Computed bulk modulus, mean nearest-neighbour distance, maximum zone-centre phonon frequency without LO shift and longitudinal speed of sound for crystals that contain silver

For 14 crystals that contain silver, the bulk modulus, mean nearest-neighbour distance, maximum zone-centre phonon frequency without LO shift and longitudinal speed of sound come from calculations with SevenNet-0 in SevenNet. The table collects them.

| crystal | structure | bulk modulus (GPa) | mean nearest-neighbour distance (Å) | max. phonon at Γ, no LO shift (cm⁻¹) | longitudinal speed of sound (km/s) |
|---|---|---|---|---|---|
| NbVAg2O6 | Fm-3m | 181.15 | 2.0953 | 796.65 | 6.37 |
| AgRh2Ru | P3m1 | 215.83 | 2.6975 | 222.96 | 4.89 |
| NiCu2Ag | P2 | 129.64 | 2.6123 | 247.59 | 4.32 |
| AlAg | R-3m | 95.48 | 2.7702 | 264.63 | 4.22 |
| CuAgSi4As6 | Cm | 61.46 | 2.4144 | 339.85 | 4.19 |
| NaAgO | P4/mmm | 51.04 | 2.2111 | 527.32 | 4.16 |
| InNiCuAg | Pmmm | 117.06 | 2.7205 | 195.79 | 4.04 |
| In2Ni3Ag | I4mm | 109.09 | 2.5504 | 207.83 | 3.95 |
| CuAg2Sn | Pm | 83.48 | 2.8085 | 162.46 | 3.29 |
| LiAgCl2 | Pmn2_1 | 24.94 | 2.4493 | 325.26 | 3.22 |
| In2CuAg4Au | Pmm2 | 88.79 | 2.8875 | 147.03 | 3.16 |
| Ag2PdSn | Pm | 77.92 | 2.8385 | 150.91 | 3.12 |
| AgHF2 | R-3m | 36.06 | 1.4844 | 1110.67 | 3.11 |
| Cu3Ag3Au2Sn4 | P2/m | 61.24 | 2.7610 | 178.06 | 2.70 |

Of all crystals in the table, AgRh2Ru has the highest bulk modulus and LiAgCl2 the lowest. The longitudinal speed of sound and the bulk modulus tend to rise together. A higher longitudinal speed of sound usually comes with a higher bulk modulus. An exception to the trend: NaAgO has a higher longitudinal speed of sound than In2CuAg4Au (4.16 km/s against 3.16 km/s), but a lower bulk modulus (51.04 GPa against 88.79 GPa). The calculations give no answer on whether all these crystals can be made. Some of them are only hypothetical.